Table of band gap, electron affinity and maximum atomic spin moment for single layers

For 10 single layers, band gap, electron affinity and maximum atomic spin moment were calculated with PBE using GPAW. The results are listed below. Structural relaxation was done separately, with PBEsol, before these runs.

| crystal | band gap (eV) | electron affinity (eV) | max. spin moment of an atom (μB) |
|---|---|---|---|
| VCrCl6 | 0.000 | 5.7 | 2.714 |
| CrGeTe3 | 0.233 | 4.6 | 2.791 |
| AlFeP2S6 | 0.249 | 4.2 | 2.653 |
| NiI2O8 | 0.969 | 6.9 | 1.493 |
| CrI3 | 1.360 | 4.3 | 2.781 |
| MnCdBr4 | 1.636 | 4.3 | 4.306 |
| NiCl2O8 | 1.669 | 6.1 | 1.625 |
| MnCdBr3Cl | 1.727 | 4.2 | 4.318 |
| MnCdCl4 | 1.945 | 4.3 | 4.337 |
| MgMnBr4 | 1.956 | 3.9 | 4.352 |

- At the top of the electron affinity range is NiI2O8 with 6.9 eV. At the bottom is MgMnBr4 with 3.9 eV.
- In most pairs of crystals, the one with the larger electron affinity has the smaller maximum atomic spin moment.
- An exception: CrGeTe3 has an electron affinity of 4.6 eV against 4.2 eV for AlFeP2S6, so the larger value, but a maximum atomic spin moment of 2.791 μB against 2.653 μB, which is larger.
- Averaged over the 4 crystals that contain manganese, electron affinity is 4.2 eV. Over the other crystals it is 5.3 eV.